**Computed values of defect formation energy and maximum shift of a host atom in sulfur interstitials**

The workflow computed defect formation energy and maximum shift of a host atom for 15 sulfur interstitials. It used PET-OMAD-S as the method and UPET as the program. The results are collected in the following table.

| crystal | crystal structure | defect | defect formation energy (eV) | max. shift of a host atom (Å) |
|---|---|---|---|---|
| Pt3Se4S2 | C2/m | S interstitial, cell of 28 atoms | 2.4 | 0.730 |
| K2HfSb2S6 | P-3 | S interstitial, cell of 34 atoms | 0.8 | 0.431 |
| YPbPS | P4/mmm | S interstitial, cell of 33 atoms | 1.0 | 0.431 |
| CuAsS | Pnma | S interstitial, cell of 25 atoms | 1.2 | 1.109 |
| PbS2 | I4/mcm | S interstitial, cell of 25 atoms | 1.3 | 0.890 |
| CuS2 | Pa-3 | S interstitial, cell of 25 atoms | 2.8 | 0.985 |
| Pb7SeS6 | C2/m | S interstitial, cell of 29 atoms | 1.2 | 0.995 |
| CuRh2S4 | spinel | S interstitial, cell of 29 atoms | 1.8 | 0.911 |
| Mg6Te4SeS | C2/m | S interstitial, cell of 37 atoms | 0.5 | 0.995 |
| Zn3Cd3Te4S2 | P3m1 | S interstitial, cell of 37 atoms | 1.0 | 1.051 |
| ZnS | R3m | S interstitial, cell of 31 atoms | 3.9 | 1.281 |
| ZrSnSe2S2 | Cm | S interstitial, cell of 25 atoms | 0.2 | 1.651 |
| Zn3CdSeS3 | Cm | S interstitial, cell of 33 atoms | 1.9 | 0.911 |
| Ga2HgS4 | I-4 | S interstitial, cell of 36 atoms | 1.6 | 0.738 |
| Zr2CS | P6_3/mmc | S interstitial, cell of 33 atoms | 4.6 | 1.415 |

The defect formation energy is highest for the S interstitial in Zr2CS (4.6 eV) and lowest for the S interstitial in ZrSnSe2S2 (0.2 eV). In this table, the maximum shift of a host atom and the defect formation energy show no clear relation. Compare the S interstitial in CuS2 with the S interstitial in Mg6Te4SeS. Their maximum shift of a host atom values, 0.985 Å and 0.995 Å, are nearly the same. Their defect formation energy values, 2.8 eV and 0.5 eV, are clearly different.

The defects are neutral. Their energies refer to atoms exchanged with the pure elements.